### Volume per atom and Fermi velocity of crystals that contain gallium

PBEsol calculations performed in VASP provide the volume per atom and Fermi velocity of the 7 crystals that contain gallium collected here.

\begin{tabular}{lrr}
\hline
crystal & volume per atom (Å³) & mean Fermi velocity (×10⁵ m/s) \\
\hline
GaSb (Immm) & 22.7 & 12.179 \\
GaIn2 (I4/mmm) & 23.0 & 11.375 \\
GaCu (CsCl type) & 13.4 & 10.485 \\
GaCuTe2 (P4/mmm) & 21.9 & 7.756 \\
TiGa3 (I4/mmm) & 15.2 & 5.500 \\
EuGa2 (P6/mmm) & 21.6 & 2.591 \\
GaAgO2 (P3m1) & 13.2 & 1.320 \\
\hline
\end{tabular}

A larger volume per atom is, for most entries, accompanied by a higher Fermi velocity. EuGa2 and GaCu run counter to this tendency. With 21.6 Å³, EuGa2 has a larger volume per atom than GaCu with 13.4 Å³, but a lower Fermi velocity: 2.591 ×10⁵ m/s compared with 10.485 ×10⁵ m/s. GaSb and GaAgO2 mark the two ends of the Fermi velocity range, at 12.179 ×10⁵ m/s and 1.320 ×10⁵ m/s respectively.